# Mean nearest-neighbour distance and density of crystals that contain aluminium

The table lists the calculated mean nearest-neighbour distance and density of 11 crystals that contain aluminium, obtained with PET-OMat-S in UPET. Mean atomic masses derive from the formulas, not from the calculations.

```
crystal,mean nearest-neighbour distance (Å),mean atomic mass (u),density (g/cm³)
Al2FeF9 (P-3m1),1.83,23.4,2.99
AlInCu2O4 (P-6m2),1.91,41.6,5.68
AlGa2N3 (Cm),1.93,34.7,5.07
YScAl2N4 (P2/m),2.16,30.5,4.69
AlNiCu3 (R3m),2.53,55.3,7.52
AlCu3 (Pmm2),2.56,54.4,7.25
Ti2AlSi2Ge (C2),2.59,41.9,4.58
Al4RhIr3 (Im-3m),2.61,98.4,11.97
AlGaCu2Te4 (I-4),2.61,91.8,5.42
Mn2AlAu (P4/mmm),2.68,83.5,9.22
LaAl2Ga2 (P-3m1),2.70,66.5,4.74
```

The mean nearest-neighbour distance ranges from 1.83 Å for Al2FeF9 to 2.70 Å for LaAl2Ga2. The mean nearest-neighbour distance broadly follows the mean atomic mass: crystals whose mean atomic mass is higher mostly have a larger mean nearest-neighbour distance. The tendency does not hold for Al4RhIr3 and LaAl2Ga2: the mean atomic mass of Al4RhIr3 is higher (98.4 u against 66.5 u), while its mean nearest-neighbour distance is smaller (2.61 Å against 2.70 Å). The mean atomic mass of AlInCu2O4 (41.6 u) is close to that of Ti2AlSi2Ge (41.9 u), while the mean nearest-neighbour distance is 1.91 Å and 2.59 Å respectively. Calculations of this kind do not show whether all of these crystals can be made, and some exist only on paper.